### Crystals of two elements: calculated mean nearest-neighbour distance, product of resistivity and mean free path and c-axis Drude plasma energy

We collect here the mean nearest-neighbour distance, product of resistivity and mean free path and c-axis Drude plasma energy of 9 crystals of two elements. Each value was computed with AM05 using SIESTA.

| crystal | structure | mean nearest-neighbour distance (Å) | resistivity × mean free path (×10⁻¹⁶ Ω m²) | c-axis Drude plasma energy (eV) |
|---|---|---|---|---|
| MgAg | R-3m | 2.90 | 9.161 | 8.8 |
| AlIn | P4/mmm | 3.02 | 5.625 | 12.8 |
| WN | WC type | 2.18 | 5.212 | 9.0 |
| NbP | WC type | 2.52 | 38.553 | 2.8 |
| CuPt | R-3m | 2.63 | 7.963 | 5.0 |
| AgPd | P4/mmm | 2.78 | 9.265 | 6.5 |
| AlAg | R-3m | 2.78 | 8.699 | 7.2 |
| Ta2C | CdI2 type | 2.17 | 22.677 | 3.9 |
| TiAl | P4/mmm | 2.80 | 8.602 | 4.6 |

Across the table, the c-axis Drude plasma energy is highest for AlIn and lowest for NbP. The two values are 12.8 eV and 2.8 eV. In most cases, a larger product of resistivity and mean free path goes with a lower c-axis Drude plasma energy. The trend does not hold for MgAg relative to CuPt. The product of resistivity and mean free path is larger for MgAg (9.161 ×10⁻¹⁶ Ω m²) than for CuPt (7.963 ×10⁻¹⁶ Ω m²). The c-axis Drude plasma energy of MgAg (8.8 eV) is nonetheless higher than that of CuPt (5.0 eV).